The following table gives refractive index at 589 nm, extinction coefficient at 589 nm and mean nearest-neighbour distance for 6 crystals that contain silver, as calculated by VASP 6.6.1 at the r2SCAN level.

```
crystal,structure,refractive index at 589 nm,extinction coefficient at 589 nm,mean nearest-neighbour distance (Å)
Ag3Au3Sn2,Pmn2_1,1.95,4.74,2.886
Ag4TeSeS4,Cm,2.81,1.65,2.617
AlGaAg2Se4,I-4,2.94,0.18,2.465
Ca2AgAu3Si2S8,P2,2.71,0.01,2.280
NaAlAgBS4,I-4,2.45,0.00,2.160
Sc2AlAg3O6,C2/m,2.49,0.00,2.000
```

A larger mean nearest-neighbour distance mostly goes with a higher extinction coefficient at 589 nm. Of all entries, Ag3Au3Sn2 has the largest mean nearest-neighbour distance, at 2.886 Å, and Sc2AlAg3O6 the smallest, at 2.000 Å. Calculations like these do not establish that every listed crystal can be made. Some are known only on paper.